# Calculated formation energy, density and mean nearest-neighbour distance of crystals of two elements

This page gives calculated formation energy, density and mean nearest-neighbour distance for 12 crystals of two elements. The calculations were done in Quantum ESPRESSO 7.5 at the rev-vdW-DF2 level.

| crystal | structure | formation energy (eV/atom) | density (g/cm³) | mean nearest-neighbour distance (Å) |
|---|---|---|---|---|
| HgF | wurtzite | -0.95 | 10.335 | 2.430 |
| HgS | zinc blende | -0.20 | 7.344 | 2.576 |
| SnC | P3m1 | 1.18 | 6.492 | 2.067 |
| SnTe | Cmc2_1 | -0.28 | 6.365 | 2.950 |
| PbBr2 | R-3m | -1.13 | 5.668 | 3.063 |
| BTe | R-3m | 0.18 | 5.503 | 1.996 |
| WS3 | P4/ncc | -0.43 | 4.797 | 2.221 |
| BSb | P6_3/mmc | 0.86 | 4.744 | 2.150 |
| BiP5 | Cm | 0.10 | 4.729 | 2.327 |
| SiC | P6_3mc | -0.29 | 3.182 | 1.892 |
| BS | wurtzite | 0.37 | 3.008 | 1.908 |
| HS | wurtzite | 0.23 | 2.087 | 1.363 |

The density ranges from 2.087 g/cm³ for HS up to 10.335 g/cm³ for HgF. There is a rough trend that the density is higher where the mean nearest-neighbour distance is larger. PbBr2 and HgF do not follow this. The mean nearest-neighbour distance of PbBr2 is larger (3.063 Å versus 2.430 Å), but its density of 5.668 g/cm³ is lower than the 10.335 g/cm³ of HgF.